For 13 single layers, the table gives the electron affinity, minimum direct gap, ionisation energy and mean nearest-neighbour distance. The values come from calculations with PW91, carried out in SIESTA.

\begin{tabular}{lrrrr}
\hline
crystal & electron affinity (eV) & minimum direct gap (eV) & ionisation energy (eV) & mean nearest-neighbour distance (Å) \\
\hline
GeBi2Te4 & 4.292 & 1.239 & 5.3 & 3.077 \\
ScCl3 & 4.196 & 3.848 & 8.0 & 2.501 \\
PbCl2 & 4.407 & 3.628 & 7.5 & 2.956 \\
TiSn2S6 & 5.814 & 0.953 & 6.3 & 2.530 \\
ZrTiSnS6 & 5.987 & 0.834 & 6.4 & 2.497 \\
GeSe & 3.463 & 1.291 & 4.8 & 2.585 \\
GaCl3 & 4.117 & 3.671 & 7.8 & 2.414 \\
BiI3 & 3.864 & 2.648 & 6.4 & 3.133 \\
GeSn3Se7S & 5.544 & 0.592 & 6.1 & 2.675 \\
SnO & 3.031 & 2.090 & 5.1 & 2.176 \\
AsI3 & 3.924 & 2.216 & 6.1 & 2.916 \\
GaBi2SbTe6 & 4.850 & 0.628 & 5.2 & 2.966 \\
PbBr2 & 4.338 & 3.203 & 7.1 & 3.091 \\
\hline
\end{tabular}

The minimum direct gap broadly follows the ionisation energy. GeSn3Se7S and GeSe form an exception. The ionisation energy of GeSn3Se7S (6.1 eV) is higher than that of GeSe (4.8 eV). Even so, the minimum direct gap of GeSn3Se7S (0.592 eV) is smaller than that of GeSe (1.291 eV). The ionisation energy hardly separates TiSn2S6 (6.3 eV) from BiI3 (6.4 eV). The minimum direct gap does, with 0.953 eV against 2.648 eV.